The table below lists the Debye temperature, shear modulus, longitudinal speed of sound and Poisson's ratio of 13 elemental crystals, all calculated with AM05 in VASP 6.6.1.

```
crystal        elastic Debye temperature (K)  shear modulus (GPa)  longitudinal speed of sound (km/s)  Poisson's ratio
Sn (I4/mmm)                            151.3                13.43                                 3.1            0.388
Ti (fcc)                               371.3                38.33                                 5.9            0.347
Al (fcc)                               488.9                38.29                                 7.0            0.308
Co (hcp)                               549.0               123.10                                 6.6            0.285
Ti (P6/mmm)                            478.5                65.30                                 6.5            0.266
Hf (P6/mmm)                            259.8                65.87                                 3.8            0.260
Sr (hcp)                               138.4                 6.74                                 2.8            0.259
Ru (fcc)                               559.5               202.74                                 7.0            0.255
Rh (fcc)                               523.0               180.35                                 6.5            0.250
Ru (hcp)                               587.7               225.02                                 7.2            0.238
Ge (diamond)                           346.6                46.89                                 5.0            0.211
Ge (P4_32_12)                          335.5                45.95                                 4.5            0.183
C (diamond)                           2232.3               530.05                                18.1            0.079
```

The highest Debye temperature in the table was found for C, at 2232.3 K. The lowest Debye temperature was that of Sr, at 138.4 K. The table showed a tendency for the longitudinal speed of sound to be higher in crystals whose Debye temperature was higher. Against this tendency, the longitudinal speed of sound of Co (6.6 km/s) was lower than that of Al (7.0 km/s), even though Co had the higher Debye temperature (549.0 K against 488.9 K).